Below are 9 crystals that contain aluminium. Their band gaps were calculated with WC. The program was PySCF 2.15.1. These calculations start from structures relaxed with PBEsol. Unlike the other values, the mean atomic mass is fixed by the formula. Expect the band gaps from WC to be smaller than measured ones, as is usual.

```json
[
  {"crystal": "GaAlN2 (P3m1)", "mean atomic mass (u)": 31, "band gap (eV)": 2.8},
  {"crystal": "Ga3AlN4 (P-43m)", "mean atomic mass (u)": 37, "band gap (eV)": 2.3},
  {"crystal": "GaAlP2 (P-4m2)", "mean atomic mass (u)": 40, "band gap (eV)": 1.5},
  {"crystal": "Al2AsP (R3m)", "mean atomic mass (u)": 40, "band gap (eV)": 1.3},
  {"crystal": "Al2Ga3As3P2 (Cm)", "mean atomic mass (u)": 55, "band gap (eV)": 0.9},
  {"crystal": "Al2GaIn2As3P2 (Pm)", "mean atomic mass (u)": 64, "band gap (eV)": 0.7},
  {"crystal": "AlRu (CsCl type)", "mean atomic mass (u)": 64, "band gap (eV)": 0.0},
  {"crystal": "Al3GaSb4 (Pm)", "mean atomic mass (u)": 80, "band gap (eV)": 0.5},
  {"crystal": "AlCuTe2 (I-42d)", "mean atomic mass (u)": 86, "band gap (eV)": 1.0}
]
```

- As a rule, a larger band gap goes with a lower mean atomic mass in this table.
- Not every pair follows the trend. For AlCuTe2, the band gap is 1.0 eV and the mean atomic mass is 86 u. For AlRu, they are 0.0 eV and 64 u. So AlCuTe2 has the larger band gap but the higher mean atomic mass.
- GaAlN2 has the largest band gap, with 2.8 eV. AlRu has the smallest, with 0.0 eV.